Here are the calculated density of states near the Fermi level, change in volume per atom and substitution energy for 8 aluminium-doped crystals that contain boron, obtained with PBEsol in the unnamed code.

```
crystal  crystal structure                      defect  DOS within 0.4 eV of the Fermi level (states/eV per atom)  change in volume (%)  substitution energy (eV)
WB3                   R-3m  Al-doped, cell of 32 atoms                                                        0.1                   3.5                       3.8
YB6                  Pm-3m  Al-doped, cell of 28 atoms                                                        0.1                   6.7                       3.4
ZrB2                P6/mmm  Al-doped, cell of 24 atoms                                                        0.1                   4.6                       3.4
NbB                   Cmcm  Al-doped, cell of 28 atoms                                                        0.3                   3.1                       2.8
Fe2B                I4/mcm  Al-doped, cell of 24 atoms                                                        0.9                   4.9                       2.4
W2B                 I4/mcm  Al-doped, cell of 24 atoms                                                        0.6                   2.9                       2.3
Ru2B3             P6_3/mmc  Al-doped, cell of 40 atoms                                                        0.2                   2.5                       1.7
Fe5SiB2             I4/mcm  Al-doped, cell of 32 atoms                                                        0.9                   0.8                       1.2
```

As a tendency, a higher substitution energy goes with a lower density of states near the Fermi level. Al-doped Fe2B and Al-doped Ru2B3 go against this. The substitution energy of Al-doped Fe2B is higher (2.4 eV against 1.7 eV), but its density of states near the Fermi level is higher (0.9 states/eV per atom against 0.2 states/eV per atom).

The energies given are for neutral defects, and the atoms added or removed are exchanged with the pure elements.